The table below lists the maximum zone-centre phonon frequency without LO shift and Debye temperature of 6 crystals that contain lead, calculated with BEEF-vdW in VASP. The calculations say nothing about whether all of these crystals can be made. A number of them are known only in theory.

| crystal | structure | max. phonon at Γ, no LO shift (cm⁻¹) | elastic Debye temperature (K) |
|---|---|---|---|
| MgSnPbS3 | P3m1 | 273.85 | 275.53 |
| Fe2CoPb | F-43m | 204.79 | 257.96 |
| MgSnPbTe3 | P3m1 | 188.79 | 190.35 |
| NbAlPb2O6 | Fm-3m | 768.04 | 460.22 |
| FeCo2Pb | Heusler | 189.44 | 270.03 |
| Sr2PbO4 | I4/mmm | 582.17 | 360.13 |

Of all entries, MgSnPbTe3 has the lowest Debye temperature at 190.35 K, and NbAlPb2O6 the highest at 460.22 K. Where the Debye temperature is higher, the maximum zone-centre phonon frequency without LO shift is mostly higher as well. Not every pair follows the pattern. For FeCo2Pb and Fe2CoPb, the Debye temperatures are 270.03 K and 257.96 K, so FeCo2Pb has the higher Debye temperature, yet the maximum zone-centre phonon frequencies without LO shift are 189.44 cm⁻¹ and 204.79 cm⁻¹, and the maximum zone-centre phonon frequency without LO shift of FeCo2Pb is the lower one.